# Minimum direct gap and volume per atom across crystals that contain indium

This entry records minimum direct gap and volume per atom for 13 crystals that contain indium. None of the values are measured: each comes from a PBE calculation in VASP.

| crystal | structure | minimum direct gap (eV) | volume per atom (Å³) |
|---|---|---|---|
| AlIn2SbP2 | Imm2 | 0.2 | 27.5 |
| AlIn3As2P2 | Cm | 0.4 | 26.3 |
| MgAlInO4 | Imma | 2.6 | 11.5 |
| AlGaIn2AsP3 | Pmm2 | 0.8 | 24.2 |
| ScGaInAs3 | P3m1 | 0.2 | 27.4 |
| Sc3InN4 | Pmm2 | 1.4 | 14.0 |
| InCu7O4 | P2/m | 0.8 | 14.7 |
| ScIn3O6 | Cm | 1.7 | 13.4 |
| Al2Ga2InP5 | Cm | 1.7 | 21.9 |
| YInSi2O7 | C2 | 3.5 | 12.8 |
| AlGaIn2N4 | I-42m | 0.7 | 13.5 |
| ScGaIn3N5 | R3m | 0.3 | 15.0 |
| Ga2InBN4 | Cm | 1.1 | 11.1 |

Where the volume per atom is larger, the minimum direct gap is mostly smaller, though not in every case. Al2Ga2InP5 goes against this: its volume per atom is larger than that of AlGaIn2N4 (21.9 Å³ against 13.5 Å³), yet its minimum direct gap is larger (1.7 eV against 0.7 eV). Splitting the table, the 4 crystals that contain oxygen average 2.1 eV in minimum direct gap, and the rest average 0.8 eV.